Listed here are 15 films with (010) faces with their mean nearest-neighbour distance and work function. I obtained every value from PBEsol calculations run in VASP 6.6.1.

| crystal | crystal structure | film | mean nearest-neighbour distance (Å) | work function (eV) |
|---|---|---|---|---|
| LaAu(010) | Cmcm | 11.4 Å | 3.09 | 2.77 |
| InAg4Sn2Sb(010) | – | 10 Å, Sb at the surface | 2.82 | 4.27 |
| TiTaMo2(010) | Imm2 | 8.9 Å | 2.63 | 4.60 |
| Ti2Al3Ni(010) | – | 12 Å, Ni at the surface | 2.61 | 3.78 |
| AlIn3Pt2(010) | Cmmm | 6.3 Å | 2.60 | 4.53 |
| ZrSi(010) | Pnma | 3.8 Å | 2.55 | 3.91 |
| TiAl4Ni(010) | Amm2 | 7.8 Å | 2.54 | 4.27 |
| WMo3Si8(010) | Immm | 7.8 Å | 2.52 | 4.50 |
| TaNbAsP(010) | Pc | 4.8 Å | 2.51 | 4.67 |
| TiSi2(010) | Fddd | 10.2 Å | 2.50 | 4.65 |
| NiSb2(010) | Pnnm | 15.7 Å | 2.49 | 4.51 |
| NiRuGe2(010) | Pmn2_1 | 11.2 Å | 2.39 | 4.59 |
| NiP(010) | Pbca | 10.3 Å | 2.20 | 5.13 |
| Zr2Hf3N5(010) | Immm | 6.8 Å | 2.19 | 2.23 |
| HfTa2C3(010) | Immm | 9.0 Å | 2.16 | 3.51 |

LaAu(010) has the largest mean nearest-neighbour distance in the table, at 3.09 Å, and HfTa2C3(010) the smallest, at 2.16 Å. The mean nearest-neighbour distance and the work function do not follow each other in any clear way here.